Below are the mean nearest-neighbour distance, density of states near the Fermi level and surface energy for 14 films with (10-10) faces, calculated with PBEsol as implemented in VASP.

| crystal | crystal structure | film | mean nearest-neighbour distance (Å) | DOS within 0.2 eV of the Fermi level (states/eV per atom) | surface energy (J/m²) |
|---|---|---|---|---|---|
| LiC6(10-10) | P6/mmm | 3.7 Å | 1.4663 | 0.18 | 3.85 |
| TiNbC2(10-10) | R-3m | 5.4 Å | 2.0106 | 0.62 | 4.01 |
| Zr2NbN3(10-10) | P-3m1 | 8.3 Å | 2.1167 | 0.56 | 2.73 |
| CoNi(10-10) | R-3m | 3.5 Å | 2.3493 | 1.39 | 2.76 |
| NiRuSi(10-10) | P-62m | 5.8 Å | 2.3876 | 1.10 | 2.37 |
| NbFe2(10-10) | P6_3/mmc | 4.1 Å | 2.4268 | 1.45 | 3.16 |
| FeSb(10-10) | NiAs type | 10.3 Å | 2.5124 | 1.19 | 1.40 |
| InNi(10-10) | P6/mmm | 16.5 Å | 2.5670 | 0.63 | 1.32 |
| CuAuSn2(10-10) | P-3m1 | 3.7 Å | 2.6145 | 0.54 | 0.70 |
| CuAuSb2(10-10) | P-3m1 | 7.4 Å | 2.6229 | 0.28 | 0.47 |
| AlInAs2(10-10) | P-3m1 | 10.0 Å | 2.6362 | 0.48 | 0.68 |
| RhPb(10-10) | P6/mmm | 13.1 Å | 2.7206 | 0.64 | 1.06 |
| Sc2Al(10-10) | P6_3/mmc | 4.2 Å | 2.8168 | 1.42 | 1.59 |
| ScHf5(10-10) | P-62m | 14.3 Å | 3.0302 | 0.82 | 2.15 |

Of all the entries, ScHf5(10-10) shows the largest mean nearest-neighbour distance (3.0302 Å) and LiC6(10-10) the smallest (1.4663 Å). On the whole, a larger mean nearest-neighbour distance goes along with a lower surface energy in this set. The trend breaks for ScHf5(10-10) relative to CuAuSn2(10-10), where a larger mean nearest-neighbour distance (3.0302 Å rather than 2.6145 Å) comes with a surface energy that is higher, namely 2.15 J/m² rather than 0.70 J/m².